What follows is a table of density of states near the Fermi level and substitution energy for 9 point defects in crystals that contain silicon, computed with PBE in GPAW 26.7.0.

```
crystal     crystal structure                      defect  DOS within 0.4 eV of the Fermi level (states/eV per atom)  substitution energy (eV)
CoNi3Si8                 Cmmm  Ag-doped, cell of 24 atoms                                                      0.279                      3.37
CoSi2                fluorite  Ag-doped, cell of 24 atoms                                                      0.302                      2.85
TiTaNbSi6                  P2  In-doped, cell of 36 atoms                                                      0.293                      1.78
CoNiSi4                P4/mmm  Mn-doped, cell of 24 atoms                                                      0.342                      1.02
TaPt4MoSi6                 Pm  As-doped, cell of 24 atoms                                                      0.246                      0.86
WSi2                   I4/mmm  Mn-doped, cell of 27 atoms                                                      0.187                      0.54
WSiGe                    Pmmn  As-doped, cell of 24 atoms                                                      0.242                      0.40
Si5C                     C2/m  As-doped, cell of 24 atoms                                                      0.129                      0.11
Li2ZnSi3                 P3m1  In-doped, cell of 24 atoms                                                      0.160                     −0.06
```

Crystals with a higher substitution energy mostly have a higher density of states near the Fermi level as well, though not in every case. Compare Ag-doped CoNi3Si8 with Mn-doped CoNiSi4: Ag-doped CoNi3Si8 has the higher substitution energy, 3.37 eV against 1.02 eV, while its density of states near the Fermi level of 0.279 states/eV per atom is lower than the 0.342 states/eV per atom of Mn-doped CoNiSi4. If you take the 3 crystals that contain cobalt, their density of states near the Fermi level averages 0.308 states/eV per atom, while the rest come to 0.209 states/eV per atom.